# Mean nearest-neighbour distance and surface energy for a set of films that contain bismuth

The table lists the mean nearest-neighbour distance and surface energy of 9 films that contain bismuth, calculated with MACE-MPA-0 in MACE.

```
crystal         crystal structure    film  mean nearest-neighbour distance (Å)  surface energy (J/m²)
Na3BiO4(100)                I-42m   5.2 Å                                2.111                   0.64
LuBi(001)               rock salt  15.3 Å                                3.058                   0.44
PtBi2(001)                   Pa-3  10.1 Å                                2.775                   0.42
LaBiTeO2(100)                I4mm   4.0 Å                                2.401                   0.62
YbBiSb(100)                  Amm2  11.4 Å                                3.145                   0.58
YBi(001)                rock salt   9.5 Å                                3.103                   0.47
BiS2(001)                    C2/m  13.2 Å                                2.425                   0.12
CuBi(11-20)             NiAs type  11.1 Å                                2.679                   0.52
Sc2BiBrO4(101)             P4/mmm   3.6 Å                                2.101                   0.47
```

The largest mean nearest-neighbour distance in the table belongs to YbBiSb(100), at 3.145 Å, and the smallest mean nearest-neighbour distance to Sc2BiBrO4(101), at 2.101 Å. We find no clear link between the surface energy and the mean nearest-neighbour distance in this set.